## Values of minimum direct gap and ionisation energy for a set of films with (11-20) faces

The table lists minimum direct gap and ionisation energy for 12 films with (11-20) faces. I calculated every value with RPBE, running SIESTA 5.4.2. These calculations start from structures that had already been relaxed with PBE.

```
crystal           crystal structure             film  minimum direct gap (eV)  ionisation energy (eV)
Ga2O3(11-20)                    R-3            5.1 Å                     2.27                   6.957
BN(11-20)                  wurtzite           12.8 Å                     4.40                   6.673
YAlO3(11-20)                   R-3c           10.6 Å                     4.09                   6.216
ZnS(11-20)                   P6_3mc            5.8 Å                     3.14                   6.155
Zn5Se2S3(11-20)                 R3m            5.9 Å                     2.85                   6.006
LaGaO3(11-20)                  R-3c            5.6 Å                     3.07                   5.492
GaAlP2(11-20)                   R3m            5.8 Å                     0.56                   5.397
SiGe(11-20)                    P3m1  4.0 Å, H-capped                     2.29                   4.977
GaAs(11-20)                wurtzite           12.2 Å                     1.21                   4.835
La2ZnP2Te(11-20)              P-6m2            9.2 Å                     1.19                   4.192
TiSiC2(11-20)                P6_3mc            8.0 Å                     0.96                   3.902
Ba3SbN(11-20)              P6_3/mmc            7.6 Å                     0.81                   1.395
```

Of all the crystals here, BN(11-20) has the largest minimum direct gap (4.40 eV) and GaAlP2(11-20) the smallest (0.56 eV). On the whole, the ionisation energy rises with the minimum direct gap in this table. Compare ZnS(11-20) with Ga2O3(11-20). The minimum direct gap of ZnS(11-20) is larger (3.14 eV against 2.27 eV), and still its ionisation energy of 6.155 eV is lower than that of Ga2O3(11-20), which is 6.957 eV. A mean minimum direct gap of 3.14 eV holds for the 3 crystals that contain oxygen, compared with 1.93 eV for the others.